Below are 8 crystals of three elements with their densities of states near the Fermi level. The values were calculated with LDA, using Elk 10.4.9. These values rest on structures relaxed with PBEsol. The mean atomic masses are taken from the formulas and were not calculated.

```
crystal     structure  mean atomic mass (u)  DOS within 0.2 eV of the Fermi level (states/eV per atom)
LiSnPb2       Heusler                   135                                                       0.57
Zr2TiN3          Immm                    45                                                       0.39
TaSiAs         P4/nmm                    95                                                       0.25
LiAl2Cu       Heusler                    31                                                       0.22
Al2PN            R-3m                    25                                                       0.21
KAg2Sb        Heusler                    94                                                       0.17
LiAlGe   half-Heusler                    36                                                       0.03
Sc2BN3          P-3m1                    24                                                       0.02
```

LiSnPb2 has the highest density of states near the Fermi level in the table (0.57 states/eV per atom). The lowest density of states near the Fermi level belongs to Sc2BN3 (0.02 states/eV per atom). In most cases, the crystal with the higher mean atomic mass also has the higher density of states near the Fermi level. Not every pair follows the tendency. KAg2Sb has a higher mean atomic mass than LiAl2Cu (94 u against 31 u), yet its density of states near the Fermi level of 0.17 states/eV per atom is lower than the 0.22 states/eV per atom of LiAl2Cu.